## Calculated work function and density of states near the Fermi level, films with (100) faces that contain nitrogen

For 10 films with (100) faces that contain nitrogen, the work function and density of states near the Fermi level were calculated with PBEsol in GPAW and collected in the table below.

```
crystal          crystal structure    film  work function (eV)  DOS within 0.2 eV of the Fermi level (states/eV per atom)
NbCrN(100)                  P4/nmm   6.0 Å               3.970                                                       0.81
Ti3MoN2(100)                  Imm2   8.3 Å               3.621                                                       0.75
VWN2(100)                     Imm2   5.6 Å               4.503                                                       0.69
ZrHfTi4N6(100)                C2/m   4.6 Å               3.497                                                       0.50
Hf4CN2(100)                  I-4m2   9.0 Å               3.062                                                       0.45
Zr2Ti2NbN5(100)               C2/m  17.9 Å               3.712                                                       0.39
Ti2Mo2CN3(100)                Imm2   5.7 Å               3.780                                                       0.39
Zr2CN(100)                  P4/nmm   8.2 Å               3.047                                                       0.35
Ti7C2N5(100)                  C2/m   9.4 Å               3.080                                                       0.33
Hf3C2N(100)                   C2/m  13.7 Å               3.040                                                       0.23
```

A higher density of states near the Fermi level tended to go with a larger work function in this table. ZrHfTi4N6(100) and Ti2Mo2CN3(100) did not fit this. The density of states near the Fermi level of ZrHfTi4N6(100) was higher (0.50 states/eV per atom against 0.39 states/eV per atom), but its work function, 3.497 eV, was smaller than the 3.780 eV of Ti2Mo2CN3(100). At the two ends of the range of work function stood VWN2(100) with 4.503 eV and Hf3C2N(100) with 3.040 eV.